The table lists the defect formation energy and outward shift of the neighbours of 16 zinc vacancies, all calculated with PBE in VASP.

| crystal | crystal structure | defect | defect formation energy (eV) | mean outward shift of neighbours (Å) |
|---|---|---|---|---|
| MgZn2 | cubic Laves | Zn vacancy, cell of 23 atoms | 0.270 | -0.1 |
| LiZn2Ru | Heusler | Zn vacancy, cell of 31 atoms | 2.097 | -0.1 |
| ZnTe | I-4m2 | Zn vacancy, −1.2% biaxial strain in the (001) plane, cell of 31 atoms | 2.262 | -0.2 |
| ZnCd2TeSeS | Pmm2 | Zn vacancy (next to 2 S and 2 Te), cell of 23 atoms | 2.692 | -0.1 |
| ZnCd3Te2Se2 | Cmm2 | Zn vacancy, cell of 31 atoms | 2.700 | -0.1 |
| ZnCdSe2 | R3m | Zn vacancy, cell of 27 atoms | 3.219 | 0.0 |
| Zn2SeS | R3m | Zn vacancy (next to 3 S and 1 Se), cell of 27 atoms | 3.589 | 0.0 |
| CdZnS2 | P3m1 | Zn vacancy, cell of 35 atoms | 3.954 | 0.1 |
| ZnS | P6_3mc | Zn vacancy (site 2 of 2), cell of 31 atoms | 4.017 | 0.0 |
| Zn4CdS5 | R3m | Zn vacancy (site 4 of 4), cell of 29 atoms | 4.036 | 0.0 |
| MgZn4O5 | R-3m | Zn vacancy (site 1 of 2), cell of 39 atoms | 4.287 | 0.1 |
| ZnSiO3 | Imm2 | Zn vacancy, cell of 29 atoms | 4.300 | 0.1 |
| ZnCdO2 | P3m1 | Zn vacancy (site 2 of 2), cell of 31 atoms | 5.032 | 0.2 |
| Zn5CdO6 | Pmm2 | Zn vacancy (site 2 of 3), cell of 23 atoms | 5.299 | 0.2 |
| Mg2Zn5O7 | R3m | Zn vacancy (site 1 of 5), cell of 41 atoms | 5.453 | 0.3 |
| MgZnO2 | P3m1 | Zn vacancy, cell of 35 atoms | 5.523 | 0.2 |

The table shows a tendency for the defect formation energy to rise along with the outward shift of the neighbours. Compare the Zn vacancy in MgZn2 and the Zn vacancy in ZnTe: the outward shift of the neighbours is -0.1 Å for the Zn vacancy in MgZn2 and -0.2 Å for the Zn vacancy in ZnTe, while the defect formation energy is 0.270 eV and 2.262 eV. Against the tendency, the defect formation energy of the Zn vacancy in MgZn2 is lower. A further exception is the Zn vacancy in CdZnS2: its outward shift of the neighbours of 0.1 Å is larger than the 0.0 Å of the Zn vacancy in Zn4CdS5, yet its defect formation energy (3.954 eV) is lower than that of the Zn vacancy in Zn4CdS5 (4.036 eV). Averaged over the 6 crystals that contain oxygen, the defect formation energy is 4.982 eV. The remaining crystals average 2.884 eV.

Each defect is neutral, and its energy assumes atoms are exchanged with the pure elements.